This brief covers 13 crystals that contain lead. The volume per atom, density and band gap in the table come from my SCAN calculations in VASP 6.6.1. The column for mean atomic mass is derived from each formula, not computed.

```
crystal                    volume per atom (Å³)  density (g/cm³)  band gap (eV)  mean atomic mass (u)
BaHf2PbO6 (P4/mmm)                         14.1            9.409            3.8                  79.8
PbClF (P4/nmm)                             20.2            7.168            3.8                  87.2
CsPbF3 (cubic perovskite)                  22.0            6.006            3.0                  79.4
Ca3PbSe4 (Pmmm)                            26.9            4.955            2.1                  80.4
PbS (P6_3/mmc)                             32.1            6.191            1.6                 119.6
Ti2SnPbO6 (I4mm)                           13.2            6.528            1.5                  51.8
Ag2PbO2 (C2/c)                             17.4            8.701            1.4                  91.0
Al2PbTe4 (I422)                            32.5            5.639            1.1                 110.2
HfPbS3 (cubic perovskite)                  23.8            6.723            0.8                  96.4
SnPb3Te4 (Cmmm)                            33.7            7.695            0.5                 156.3
PbO (rock salt)                            17.7           10.494            0.0                 111.6
Li2InPb (P4/mmm)                           20.4            6.827            0.0                  84.0
TlPb (R-3m)                                30.0           11.397            0.0                 205.8
```

The largest volume per atom in the table belongs to SnPb3Te4, at 33.7 Å³, and the smallest to Ti2SnPbO6, at 13.2 Å³. Crystals with a higher mean atomic mass mostly have a larger volume per atom as well, though not in every case.

I note an exception in PbO and Ca3PbSe4. The mean atomic mass is 111.6 u for PbO and 80.4 u for Ca3PbSe4, and the volume per atom is 17.7 Å³ and 26.9 Å³, so the volume per atom of PbO is smaller. For the 4 entries that contain oxygen, the mean volume per atom comes to 15.6 Å³. For the others it is 26.8 Å³. Al2PbTe4 and PbO have nearly the same mean atomic mass (110.2 u and 111.6 u), but clearly different volumes per atom: 32.5 Å³ and 17.7 Å³.